This entry collects volume per atom and density of 9 crystals of space group Pm-3m. We calculated everything with LDA, using Quantum ESPRESSO. The mean atomic mass doesn't depend on the calculations at all. It follows from the formula.

| crystal | volume per atom (Å³) | mean atomic mass (u) | density (g/cm³) |
|---|---|---|---|
| CaB6 | 9.8 | 15.0 | 2.543 |
| SrB6 | 10.1 | 21.8 | 3.570 |
| SrMg3O4 | 11.5 | 28.1 | 4.058 |
| BaB6 | 10.7 | 28.9 | 4.479 |
| P | 14.0 | 31.0 | 3.662 |
| Fe3RhN | 10.2 | 56.9 | 9.227 |
| Y3AlC | 22.0 | 61.1 | 4.607 |
| BaCd3O4 | 14.7 | 67.3 | 7.609 |
| Ba3PbSe4 | 32.7 | 116.9 | 5.941 |

The volume per atom of Ba3PbSe4 is largest in the table at 32.7 Å³, while that of CaB6 is smallest at 9.8 Å³. Mean atomic mass and volume per atom tend to go up together here: where the mean atomic mass is higher, the volume per atom is mostly larger as well.

Not every pair follows it. For Fe3RhN the mean atomic mass is 56.9 u and for SrMg3O4 it is 28.1 u, but the volume per atom of Fe3RhN (10.2 Å³) is smaller than that of SrMg3O4 (11.5 Å³). If we group the 3 crystals that contain boron on their own, their volume per atom averages 10.2 Å³. The others average 17.5 Å³.